Results for point defects in crystals that contain nitrogen: distance to the site's neighbours, maximum atomic spin moment and change in volume per atom

With VASP, the distance to the site's neighbours, maximum atomic spin moment and change in volume per atom were computed at the PBEsol level for 14 point defects in crystals that contain nitrogen, which are collected in the following table.

| crystal | crystal structure | defect | mean distance to neighbours (Å) | max. spin moment of an atom (μB) | change in volume (%) |
|---|---|---|---|---|---|
| Al6GaN7 | R3m | 5.56% Hg | 2.2124 | 0.186 | 2.26 |
| NaNO3 | R-3c | 25% Si | 1.5734 | 0.246 | 4.47 |
| ScAlGa2N4 | P-42m | Cd-doped, cell of 32 atoms | 2.2079 | 0.104 | 2.58 |
| YScIn2N4 | R3m | Ba-doped, cell of 32 atoms | 2.5497 | 0.094 | 2.74 |
| AlGa4InN6 | P3m1 | 8.33% Fe | 1.9710 | 3.740 | 0.09 |
| AlN | wurtzite | Mg-doped, −0.5% biaxial strain in the (0001) plane, cell of 36 atoms | 2.0307 | 0.122 | 0.83 |
| Fe3N | P6_322 | 25% C | 1.8898 | 1.933 | 0.02 |
| Si3N4 | P6_3/m | S-doped, cell of 42 atoms | 2.1808 | 0.037 | 2.66 |
| Ge3Sn3N8 | Pm | 6.25% C | 2.0275 | 0.356 | 1.56 |
| Si2GeN4 | Cc | Cr-doped, cell of 28 atoms | 1.8319 | 1.753 | 0.16 |
| BaSi6N8 | Imm2 | 6.25% C | 1.7701 | 0.330 | 0.92 |
| InN | rock salt | 12.5% V | 2.2225 | 1.835 | −3.05 |
| MgGa2GeN4 | Pmm2 | Bi-doped, +2% biaxial strain in the (001) plane, cell of 32 atoms | 2.2041 | 0.166 | 2.84 |
| Si3Ge2SnN8 | Pm | 6.25% C | 1.8257 | 0.358 | 1.49 |

Of all entries, AlGa4InN6 with 8.33% Fe has the largest maximum atomic spin moment, at 3.740 μB, and S-doped Si3N4 the smallest, at 0.037 μB. A tendency is seen for the change in volume per atom to be smaller where the maximum atomic spin moment is larger. Against this tendency, the change in volume per atom of NaNO3 with 25% Si (4.47 %) is larger than that of Cd-doped ScAlGa2N4 (2.58 %), even though the maximum atomic spin moment of NaNO3 with 25% Si (0.246 μB) is larger than that of Cd-doped ScAlGa2N4 (0.104 μB). Another exception is given by Ge3Sn3N8 with 6.25% C and Mg-doped AlN. Although the maximum atomic spin moment of Ge3Sn3N8 with 6.25% C is larger than that of Mg-doped AlN (0.356 μB against 0.122 μB), the change in volume per atom of Ge3Sn3N8 with 6.25% C is larger (1.56 % against 0.83 %). The average maximum atomic spin moment differs between the 3 crystals that contain indium (1.890 μB) and the rest of the table (0.508 μB).